### Crystals of two elements: volume per atom and maximum zone-centre phonon frequency without LO shift

The volume per atom and maximum zone-centre phonon frequency without LO shift of 11 crystals of two elements were calculated with N12, using VASP 6.6.1, and are collected in the table. The mean atomic mass needs no calculation beyond the formula itself.

```
crystal             mean atomic mass (u)  volume per atom (Å³)  max. phonon at Γ, no LO shift (cm⁻¹)
PbSe (rock salt)                   143.1                28.991                                  11.3
Au3Pd (I4/mmm)                     174.3                16.634                                 169.6
InAs (zinc blende)                  94.9                28.112                                 209.0
GaSb (zinc blende)                  95.7                28.609                                 217.5
Cu3Pd (I4/mmm)                      74.3                12.477                                 231.5
Ta2Mo3 (I4/mmm)                    129.9                16.207                                 271.5
NbAs (I4_1md)                       83.9                16.701                                 283.9
VSe2 (rutile)                       69.6                19.198                                 326.3
CaS2 (Immm)                         34.7                22.602                                 492.7
TaC (rock salt)                     96.5                10.718                                 593.3
VO2 (rutile)                        27.6                 9.552                                 693.5
```

- On the whole, the maximum zone-centre phonon frequency without LO shift is lower where the mean atomic mass is higher.
- Compare TaC with Cu3Pd: the mean atomic mass is 96.5 u and 74.3 u respectively, so TaC has the higher mean atomic mass, yet its maximum zone-centre phonon frequency without LO shift is higher (593.3 cm⁻¹ against 231.5 cm⁻¹).
- Likewise, Ta2Mo3 and InAs do not follow the pattern. Ta2Mo3 has the higher mean atomic mass, 129.9 u against 94.9 u. Its maximum zone-centre phonon frequency without LO shift, however, is higher than the one obtained for InAs: 271.5 cm⁻¹ compared with 209.0 cm⁻¹.
- InAs and TaC have nearly the same mean atomic mass (94.9 u and 96.5 u) but clearly different maximum zone-centre phonon frequencies without LO shift (209.0 cm⁻¹ and 593.3 cm⁻¹).